In this table you will find 11 crystals that contain selenium. I computed their minimum direct gaps with HSEsol, running VASP 6.6.1. I should add that the structures themselves were relaxed earlier with r2SCAN, not with the method used for these values. One column differs from the others: the mean atomic mass is given by the formula, not by the calculations.

```
crystal             mean atomic mass (u)  minimum direct gap (eV)
Mg3Te2Se (Imm2)                       68                      2.9
Mg3Zn3Se2S4 (P3m1)                    46                      2.7
Ca3SeO2 (P-3m1)                       39                      2.5
Ga2Se3 (Cc)                           75                      2.0
MgCdSe2 (R-3m)                        74                      1.6
CdSe (wurtzite)                       96                      1.4
PtSnSeS3 (Ima2)                       81                      1.4
Hg2Pb4SeS5 (P3m1)                    122                      1.0
Pb2TeSe (P4/mmm)                     155                      0.5
Cd2Hg3Se2S3 (R3m)                    108                      0.5
Ge3Te2Se (I4/mmm)                     92                      0.4
```

If we sort the table by minimum direct gap, Ge3Te2Se comes at one end with 0.4 eV and Mg3Te2Se at the other with 2.9 eV. As a rough rule, the higher the mean atomic mass, the smaller the minimum direct gap, with some exceptions.

I would point to Hg2Pb4SeS5 and Ge3Te2Se as a case that goes against this. Although Hg2Pb4SeS5 has the higher mean atomic mass (122 u, compared with 92 u), its minimum direct gap (1.0 eV) is larger than that of Ge3Te2Se (0.4 eV). Of the crystals in the table, 3 contain magnesium. Their mean minimum direct gap is 2.4 eV, against 1.2 eV for the remaining ones.